### Crystals of three elements, calculated density of states near the Fermi level, Fermi velocity and mean nearest-neighbour distance

Using SIESTA with AM05, we computed the density of states near the Fermi level, Fermi velocity and mean nearest-neighbour distance of 8 crystals of three elements. The table gives the values.

```
crystal  structure  DOS within 0.2 eV of the Fermi level (states/eV per atom)  mean Fermi velocity (×10⁵ m/s)  mean nearest-neighbour distance (Å)
WMoN           R3m                                                       0.54                           4.105                                 2.14
ZrMoN2      P4/mmm                                                       0.62                           5.113                                 2.21
CrMoN2      P4/mmm                                                       0.73                           3.812                                 2.09
TaWN          P3m1                                                       0.56                           6.411                                 2.13
Nb2CN       P4/mmm                                                       0.41                           8.371                                 2.21
Ni2AgRh       P3m1                                                       1.53                           2.080                                 2.50
NiCuSb2      P-3m1                                                       0.38                           7.252                                 2.57
VMoH            Cm                                                       0.39                           5.507                                 1.78
```

The largest mean nearest-neighbour distance in the table was found for NiCuSb2, at 2.57 Å. The smallest mean nearest-neighbour distance was that of VMoH, at 1.78 Å. We found no clear connection between the Fermi velocity and the mean nearest-neighbour distance of these crystals.